**Calculated density of states near the Fermi level and surface energy of films with (10-10) faces that contain nitrogen**

For 9 films with (10-10) faces that contain nitrogen, the table lists density of states near the Fermi level and surface energy. These are calculated values, obtained with PBEsol in SIESTA.

\begin{tabular}{lrrrr}
\hline
crystal & crystal structure & film & DOS within 0.2 eV of the Fermi level (states/eV per atom) & surface energy (J/m²) \\
\hline
V2N3(10-10) & P-3m1 & 9.6 Å & 0.39 & 2.56 \\
ZrTiN2(10-10) & R-3m & 5.4 Å & 0.54 & 3.04 \\
TiMoN2(10-10) & P-3m1 & 7.4 Å & 0.57 & 2.44 \\
MoN(10-10) & P6\_3/mmc & 7.4 Å & 0.60 & 2.48 \\
TaN(10-10) & P-62m & 12.0 Å & 0.34 & 3.18 \\
TaMoN2(10-10) & P-3m1 & 7.5 Å & 0.39 & 2.48 \\
YSc2N3(10-10) & P-3m1 & 8.5 Å & 0.29 & 3.27 \\
ZrN(10-10) & NiAs type & 8.2 Å & 0.37 & 1.87 \\
LuSc2N3(10-10) & P-3m1 & 11.2 Å & 0.20 & 3.51 \\
\hline
\end{tabular}

The surface energy is highest for LuSc2N3(10-10), at 3.51 J/m², and lowest for ZrN(10-10), at 1.87 J/m². In most cases a higher density of states near the Fermi level goes with a lower surface energy, although there are exceptions. ZrTiN2(10-10) goes against this: its density of states near the Fermi level is higher than that of ZrN(10-10) (0.54 states/eV per atom against 0.37 states/eV per atom), yet its surface energy is higher (3.04 J/m² against 1.87 J/m²).